In this table you will find 11 crystals of space group P3m1 that contain sulfur. I computed their density, formation energy and mean nearest-neighbour distance with rVV10, running the unnamed code. One column differs from the others: the mean atomic mass is given by the formula, not by the calculations.

```
crystal       density (g/cm³)  formation energy (eV/atom)  mean atomic mass (u)  mean nearest-neighbour distance (Å)
WMoSeS3                   6.5                     -0.8247                    76                                 2.46
TaWSeS3                   7.5                     -0.8976                    90                                 2.49
WMo3Se6S2                 6.8                     -0.6542                    84                                 2.53
WMoSe3S                   7.4                     -0.6148                    91                                 2.53
ReMoTe2S2                 7.6                     -0.2703                   100                                 2.55
TaVSn2TeSeS6              5.2                     -0.6080                    72                                 2.57
WSnSe2S2                  6.5                     -0.3078                    87                                 2.59
Re3WTe4S4                 8.7                     -0.1132                   115                                 2.60
VGe2BiS5                  4.8                     -0.5134                    63                                 2.64
Nb2W2Te4Se3S              7.6                     -0.4055                   111                                 2.65
In3GeSbS7                 4.5                     -0.5476                    64                                 2.65
```

- Broadly, I see density and mean atomic mass rising and falling together here, in the sense that a higher density tends to come with a higher mean atomic mass.
- I would point to TaWSeS3 and WMoSe3S as a case that goes against this. Although TaWSeS3 has the higher density (7.5 g/cm³, compared with 7.4 g/cm³), its mean atomic mass (90 u) is lower than that of WMoSe3S (91 u).
- With 7.5 g/cm³ and 7.6 g/cm³, TaWSeS3 and Nb2W2Te4Se3S are almost equal in density. Their mean atomic mass, however, is 90 u and 111 u.